**Computed values for crystals that contain aluminium: volume per atom, shear modulus and elastic constant C33**

For 12 crystals that contain aluminium we have calculated the volume per atom, shear modulus and elastic constant C33 with PBEsol, using the unnamed code, and the results are collected in the following table.

```json
[
  {"crystal": "Nb2Al3Pt", "structure": "P6_3/mmc", "volume per atom (Å³)": 15.4, "shear modulus (GPa)": 108.5, "C33 (GPa)": 339.4},
  {"crystal": "TiAlRu", "structure": "I4mm", "volume per atom (Å³)": 14.4, "shear modulus (GPa)": 79.7, "C33 (GPa)": 209.2},
  {"crystal": "Al5RhW2", "structure": "P4/mmm", "volume per atom (Å³)": 14.7, "shear modulus (GPa)": 76.0, "C33 (GPa)": 269.7},
  {"crystal": "V2AlC", "structure": "R-3m", "volume per atom (Å³)": 11.9, "shear modulus (GPa)": 74.6, "C33 (GPa)": 329.1},
  {"crystal": "Ta2Al5Pt", "structure": "P4/mmm", "volume per atom (Å³)": 15.7, "shear modulus (GPa)": 62.8, "C33 (GPa)": 224.8},
  {"crystal": "Al3Ni2Rh", "structure": "P-3m1", "volume per atom (Å³)": 12.3, "shear modulus (GPa)": 54.4, "C33 (GPa)": 348.8},
  {"crystal": "AlInCu2O4", "structure": "P-3m1", "volume per atom (Å³)": 11.7, "shear modulus (GPa)": 49.2, "C33 (GPa)": 451.4},
  {"crystal": "AlInAu2O4", "structure": "R-3m", "volume per atom (Å³)": 12.8, "shear modulus (GPa)": 46.4, "C33 (GPa)": 427.8},
  {"crystal": "Ti2Al2Cu2PdPt", "structure": "P-4m2", "volume per atom (Å³)": 14.1, "shear modulus (GPa)": 45.7, "C33 (GPa)": 187.4},
  {"crystal": "AlCuAu2", "structure": "I-4m2", "volume per atom (Å³)": 14.9, "shear modulus (GPa)": 30.5, "C33 (GPa)": 219.1},
  {"crystal": "AlIn5As2P4", "structure": "P3m1", "volume per atom (Å³)": 25.7, "shear modulus (GPa)": 29.4, "C33 (GPa)": 135.1},
  {"crystal": "LiAl2AgTe4", "structure": "I-4", "volume per atom (Å³)": 29.6, "shear modulus (GPa)": 14.9, "C33 (GPa)": 50.4}
]
```

Of all the crystals in the table, LiAl2AgTe4 has the largest volume per atom, 29.6 Å³, and AlInCu2O4 the smallest, 11.7 Å³. On the whole, the elastic constant C33 is lower where the volume per atom is larger. This is a tendency, not a strict law.

Nb2Al3Pt is an exception: its volume per atom is larger than that of Ti2Al2Cu2PdPt (15.4 Å³ against 14.1 Å³), yet its elastic constant C33 is higher, 339.4 GPa against 187.4 GPa. The same kind of exception appears when Ta2Al5Pt is set beside TiAlRu. Here Ta2Al5Pt has the larger volume per atom (15.7 Å³, compared with 14.4 Å³), and yet its elastic constant C33 is higher (224.8 GPa, compared with 209.2 GPa).